### Computed values for crystals of space group P3m1 that contain sulfur: degree of spin polarisation near the Fermi level, density of states near the Fermi level and maximum atomic spin moment

The table lists the degree of spin polarisation near the Fermi level, density of states near the Fermi level and maximum atomic spin moment of 8 crystals of space group P3m1 that contain sulfur. The values were calculated with r2SCAN in VASP 6.6.1. The crystal structures had been relaxed with PBE+D3(BJ) before these calculations. Unlike the other values, the mean atomic mass follows directly from the formula.

```
crystal,degree of spin polarisation (%),DOS within 0.2 eV of the Fermi level (states/eV per atom),max. spin moment of an atom (μB),mean atomic mass (u)
VSn2Se3S3,77.98,0.25,1.5,69.1
ZrVSe2S2,75.04,0.31,1.4,60.7
VSbS4,45.15,0.53,1.4,50.2
HfTaVS6,49.64,0.32,1.3,67.0
Ti2VSe2S4,46.34,0.27,1.2,48.1
VWSe3S,50.95,0.08,1.1,84.0
VWSeS3,51.31,0.10,1.0,68.3
ReMo2SeS5,66.19,0.27,0.7,68.6
```

Crystals with a higher mean atomic mass mostly have a lower density of states near the Fermi level. HfTaVS6 goes against this tendency when set beside Ti2VSe2S4. Its mean atomic mass is higher (67.0 u against 48.1 u). Its density of states near the Fermi level is higher (0.32 states/eV per atom against 0.27 states/eV per atom). VSbS4 has the highest density of states near the Fermi level in the table (0.53 states/eV per atom). The lowest belongs to VWSe3S (0.08 states/eV per atom). HfTaVS6 and VWSeS3 show how the density of states near the Fermi level can differ at a similar mean atomic mass. The mean atomic mass is 67.0 u and 68.3 u. The density of states near the Fermi level is 0.32 states/eV per atom and 0.10 states/eV per atom.